# Crystals that contain scandium, calculated band gaps

Listed are 8 crystals that contain scandium with their band gaps, as calculated with WC in Quantum ESPRESSO. The calculations use structures relaxed with LDA. The mean atomic mass column follows directly from each formula and was not calculated.

```
crystal	structure	band gap (eV)	mean atomic mass (u)
Sc2Si2O7	C2/m	4.593	23.46
ScAl2GaO6	R3	4.651	26.46
Sc2Ti2O7	C2/m	3.762	27.06
La2ScAlO6	P4/mmm	2.839	44.58
Sc3InN4	Pm-3m	0.278	38.21
ScTaO4	P2/c	4.171	48.32
ScAlO3	R-3	4.559	23.99
Sc2TiSiO7	Cm	4.280	25.26
```

Where the band gap is larger, the mean atomic mass is mostly lower. An exception: the band gap of ScAl2GaO6 is larger than that of ScAlO3 (4.651 eV against 4.559 eV), whereas its mean atomic mass is higher (26.46 u against 23.99 u). Of the crystals listed, ScAl2GaO6 has the largest band gap (4.651 eV) and Sc3InN4 the smallest band gap (0.278 eV).

Band gaps calculated with WC are usually smaller than measured ones.